### Band gap and effective hole mass of crystals that contain lithium

The band gap and effective hole mass shown for these 9 crystals that contain lithium come from PBEsol calculations run in VASP. The geometries used here had been relaxed with PBE. No calculation is needed for the mean atomic mass, which the formula fixes.

| crystal | band gap (eV) | hole mass (mₑ) | mean atomic mass (u) |
|---|---|---|---|
| Li2ZrWO6 (R3) | 3.02 | 2.22 | 38 |
| Li2NbVO6 (R-3) | 1.27 | 1.96 | 25 |
| Li2TiWO6 (R3) | 2.86 | 1.89 | 34 |
| Li2TaNbO6 (R-3) | 2.74 | 1.84 | 38 |
| Li4Ag4SO3 (Imm2) | 1.08 | 1.54 | 45 |
| Li3PSe2S2 (Fmm2) | 2.18 | 1.15 | 34 |
| Li4AgBr5 (I4/mmm) | 1.49 | 0.51 | 54 |
| LiAuO (Fddd) | 0.69 | 0.33 | 73 |
| Li4CuAgSb2 (R3m) | 0.38 | 0.10 | 55 |

Crystals with a larger band gap tend to have a larger effective hole mass, though not in every case. Compared with Li2NbVO6, Li2TaNbO6 has the larger band gap (2.74 eV against 1.27 eV) and still the smaller effective hole mass (1.84 mₑ against 1.96 mₑ). A further exception: Li4AgBr5 has a larger band gap than Li4Ag4SO3 (1.49 eV against 1.08 eV), while the effective hole mass of Li4AgBr5 (0.51 mₑ) is smaller than that of Li4Ag4SO3 (1.54 mₑ). The band gap ranges from 0.38 eV for Li4CuAgSb2 to 3.02 eV for Li2ZrWO6.